## Computed density, Debye temperature and Grüneisen parameter of selected crystals that contain strontium

Listed here are 6 crystals that contain strontium with their density, Debye temperature and Grüneisen parameter. I obtained every value from PBEsol calculations run in VASP.

```
crystal	density (g/cm³)	elastic Debye temperature (K)	Grüneisen parameter at 300 K
SrH2 (fluorite)	3.05	376.7	0.997
Sr2Pb (Pnma)	5.63	150.9	1.034
SrRh2Ge2 (I4/mmm)	7.83	351.1	1.469
Sr2Bi (I4/mmm)	5.61	183.7	1.500
SrCaFe4As4 (Cmmm)	6.56	391.1	1.563
SrAuO2 (P4/mmm)	8.85	319.3	2.255
```

Where the density is higher, the Grüneisen parameter tends to be larger too. The tendency does not hold for Sr2Pb and Sr2Bi. Although Sr2Pb has the higher density, 5.63 g/cm³ compared with 5.61 g/cm³, its Grüneisen parameter of 1.034 is smaller than the 1.500 of Sr2Bi.